In the table that follows, 15 crystals that contain oxygen are listed together with their shear modulus, elastic constant C11 and formation energy, as calculated with SevenNet-l3i5 in SevenNet.

```
crystal,shear modulus (GPa),C11 (GPa),formation energy (eV/atom)
SiO2 (P4_12_12),40.74,57.1,-2.799
Na6Se2ClO8F (Fm-3m),20.11,60.8,-1.577
TiO2 (P6_222),8.38,87.9,-3.009
Mg2GeO4 (I-42d),38.70,117.9,-2.297
Mg4Cd3O7 (R-3m),65.02,228.6,-1.927
Mg2ZrSnO6 (P4/mmm),62.75,241.9,-1.953
MgAl4CuO8 (F-43m),69.06,245.8,-2.625
Ba2TiRuO6 (P4/mmm),82.24,252.4,-2.403
BaTaAsO2 (P4/mmm),66.07,268.9,-1.802
BaCaSn2O6 (P4/mmm),81.02,269.6,-2.123
BaNaZrTaO6 (F-43m),81.58,333.0,-2.932
SrNbO3 (cubic perovskite),69.65,333.2,-2.760
YAlO3 (cubic perovskite),122.86,336.1,-3.193
AlGaO3 (R-3),104.82,386.8,-2.414
TiO2 (fluorite),64.26,541.0,-2.757
```

- Among the crystals listed, TiO2 (fluorite) has the highest elastic constant C11, at 541.0 GPa, whereas the lowest elastic constant C11, 57.1 GPa, belongs to SiO2.
- The elastic constant C11 tends to be higher where the shear modulus is higher.
- An exception is provided by Ba2TiRuO6 and TiO2 (fluorite). The shear modulus is higher for Ba2TiRuO6, at 82.24 GPa compared with 64.26 GPa, yet the elastic constant C11 of Ba2TiRuO6 is lower, at 252.4 GPa compared with 541.0 GPa.
- The crystals Mg4Cd3O7 and TiO2 (fluorite) have nearly the same shear modulus (65.02 GPa and 64.26 GPa), yet their elastic constants C11 differ clearly (228.6 GPa and 541.0 GPa).